Table of band gap and density, crystals that contain magnesium

The following table contains the band gap and density of 10 crystals that contain magnesium. All values are calculated, using r2SCAN in the unnamed plane-wave code.

| crystal | band gap (eV) | density (g/cm³) |
|---|---|---|
| LiMg (Cmme) | 0.00 | 1.3 |
| MgGeP2 (Pna2_1) | 1.70 | 3.0 |
| Mg2ZnAs2P4 (P-42m) | 0.00 | 3.3 |
| Mg6SbAs3 (R-3m) | 0.20 | 3.3 |
| Li2MgSb (P4/mmm) | 0.00 | 3.4 |
| SrCaMg2O8 (P-1) | 3.64 | 3.7 |
| Sr2CaMgF8 (I4/mmm) | 7.02 | 3.9 |
| MgAlGaO4 (Imma) | 4.79 | 4.4 |
| Mg2CdO3 (P-3m1) | 2.73 | 5.5 |
| MgTa2SiO8 (P2) | 3.89 | 7.4 |

A higher density generally goes together with a larger band gap in this table. The tendency does not hold for Li2MgSb and MgGeP2. Although the density of Li2MgSb is higher (3.4 g/cm³, compared with 3.0 g/cm³), its band gap of 0.00 eV is smaller than the 1.70 eV of MgGeP2. The comparison of Mg2CdO3 with Sr2CaMgF8 gives one more exception. Mg2CdO3 has the higher density (5.5 g/cm³, against 3.9 g/cm³ for Sr2CaMgF8), while its band gap of 2.73 eV is nonetheless smaller than the 7.02 eV found for Sr2CaMgF8. The 4 crystals that contain oxygen have a mean density of 5.2 g/cm³, the remaining ones a mean of 3.0 g/cm³. Of the crystals in the table, MgTa2SiO8 has the highest density (7.4 g/cm³) and LiMg the lowest (1.3 g/cm³). The calculations say nothing about whether all of these crystals can be made. Some of them have not been made and exist only as proposals.